Listed here are substitution energy and maximum gap near the Fermi level for 6 oxygen-doped crystals that contain nitrogen. The values were obtained from calculations with PBEsol in CP2K 2026.2.

```
crystal     crystal structure                     defect  substitution energy (eV)  max. gap near the Fermi level (eV)
Sc3Ga2N5                 C2/m  O-doped, cell of 30 atoms                      -2.5                               0.868
Sc2InN3                  Immm  O-doped, cell of 30 atoms                      -2.3                               1.140
LaBN2                     P-1  O-doped, cell of 24 atoms                      -2.0                               1.890
Sc2Al3GaN6               Amm2  O-doped, cell of 24 atoms                      -1.5                               1.735
Si5GeN8                  R-3m  O-doped, cell of 28 atoms                      -0.4                               2.055
Si3Ge3N8                  P-6  O-doped, cell of 28 atoms                      -0.1                               1.954
```

O-doped Si5GeN8 shows the largest maximum gap near the Fermi level of the table and O-doped Sc3Ga2N5 the smallest. Where the substitution energy is higher, the maximum gap near the Fermi level is usually larger too. An exception is seen for O-doped Sc2Al3GaN6 and O-doped LaBN2: O-doped Sc2Al3GaN6 has the higher substitution energy of the two (-1.5 eV against -2.0 eV), yet its maximum gap near the Fermi level is smaller (1.735 eV against 1.890 eV). The mean maximum gap near the Fermi level is 1.248 eV for the 3 crystals that contain scandium and 1.966 eV for all others. All defects are taken as neutral. Their energies refer to atoms exchanged with the pure elements.